### Worked example: net spin moments per atom of crystals that contain boron

In this exercise we work with 7 crystals that contain boron, whose net spin moments per atom were computed at the r2SCAN level in the unnamed code. All geometries come from an earlier relaxation with PBEsol. Keep in mind that the mean atomic mass follows from the formula alone.

| crystal | net moment per atom (μB) | mean atomic mass (u) |
|---|---|---|
| Co3B (Pnma) | 1.03 | 46.9 |
| FeB (Pnma) | 0.89 | 33.3 |
| CoNiB (Ima2) | 0.50 | 42.8 |
| ScFeBC (P4mm) | 0.46 | 30.9 |
| LuFeBC (P4mm) | 0.46 | 63.4 |
| Mg4CoNiIr10B4 (P4/m) | 0.21 | 109.0 |
| NbMnB4 (Pmmm) | 0.00 | 31.8 |

Of all entries, Co3B shows the largest net spin moment per atom (1.03 μB), while NbMnB4 shows the smallest (0.00 μB). No clear connection between mean atomic mass and net spin moment per atom can be read from these values.